Crystals of space group P-3m1: Fermi velocities

In the following table I have gathered the Fermi velocities of 12 crystals of space group P-3m1, which were obtained from PBE calculations carried out in FLEUR. All calculations were done on structures that had previously been relaxed with PBEsol. It should be said that the mean atomic mass does not come from the calculations but simply from the formula of each crystal.

| crystal | mean Fermi velocity (×10⁵ m/s) | mean atomic mass (u) |
|---|---|---|
| KLaH2 | 2.78 | 45.0 |
| MnCrSe2 | 2.89 | 66.2 |
| SiSn | 4.68 | 73.4 |
| MnZnTe2 | 4.11 | 93.9 |
| MnCdTe2 | 3.79 | 105.6 |
| Ag3Sn | 11.17 | 110.6 |
| AgSn3 | 9.27 | 116.0 |
| WMo2 | 7.62 | 125.2 |
| MnHgTe2 | 3.69 | 127.7 |
| InAuSn2 | 9.28 | 137.3 |
| W2Mo | 7.95 | 154.5 |
| AgAu3 | 12.72 | 174.7 |

The Fermi velocity ranges from 2.78 ×10⁵ m/s for KLaH2, which has the lowest Fermi velocity, up to 12.72 ×10⁵ m/s for AgAu3, which has the highest Fermi velocity. The mean atomic mass and the Fermi velocity appear to be linked, since a higher mean atomic mass generally comes with a higher Fermi velocity in this set. An example that breaks the trend is MnHgTe2, whose mean atomic mass of 127.7 u is higher than the 73.4 u of SiSn, but whose Fermi velocity of 3.69 ×10⁵ m/s is lower than the 4.68 ×10⁵ m/s of SiSn.